Computed values of maximum zone-centre phonon frequency without LO shift, volume per atom and minimum optical phonon frequency: crystals of space group P3m1 that contain phosphorus

Listed below are 6 crystals of space group P3m1 that contain phosphorus with their maximum zone-centre phonon frequency without LO shift, volume per atom and minimum optical phonon frequency, as obtained from PBE calculations in GPAW. Mean atomic mass: obtained from the formula, not computed.

| crystal | max. phonon at Γ, no LO shift (cm⁻¹) | volume per atom (Å³) | mean atomic mass (u) | min. optical phonon at Γ (cm⁻¹) |
|---|---|---|---|---|
| K2Sn2SbP | 260.9 | 33.9 | 78.1 | 34.19 |
| Al3BiSbP | 403.9 | 27.7 | 73.8 | 38.24 |
| AlGaSbP | 365.3 | 25.2 | 62.4 | 64.19 |
| Ga2AsP | 343.5 | 22.6 | 61.3 | 64.53 |
| InBP2 | 692.9 | 18.3 | 46.9 | 80.62 |
| AlBP2 | 685.0 | 16.2 | 24.9 | 129.28 |

- Of all entries, K2Sn2SbP has the largest volume per atom, 33.9 Å³, and AlBP2 the smallest volume per atom, 16.2 Å³.
- In this table, the volume per atom follows the order of the mean atomic mass exactly.
- Mean volume per atom: 28.9 Å³ for the 3 crystals that contain antimony, 19.0 Å³ for the rest.

Some of these crystals exist only on paper, and calculations of this kind do not show which of them can be made.